**Mean nearest-neighbour distance and formation energy across crystals of three elements**

Below are 10 crystals of three elements with their mean nearest-neighbour distance and formation energy, all computed at the PET-OMAD-S+D3(BJ) level using UPET.

```
crystal    structure  mean nearest-neighbour distance (Å)  formation energy (eV/atom)
ScAl2N3         P3m1                                 1.91                      −1.540
NaNbSe2     P6_3/mmc                                 2.65                      −1.060
Al2InN3         P3m1                                 1.91                      −0.951
MoSeS           C2/m                                 2.42                      −0.895
ZnAl2Se4         I-4                                 2.39                      −0.739
NaLi2Sb      Heusler                                 2.85                      −0.660
Zn3Te2Se        Imm2                                 2.48                      −0.399
Mg3ReH7     P6_3/mmc                                 1.82                      −0.307
Al2In3As5       Imm2                                 2.49                      −0.214
Ga2InAs3        P3m1                                 2.46                      −0.196
```

Within this set, formation energy and mean nearest-neighbour distance appear unrelated. In this set, the mean nearest-neighbour distance is largest for NaLi2Sb (2.85 Å) and smallest for Mg3ReH7 (1.82 Å).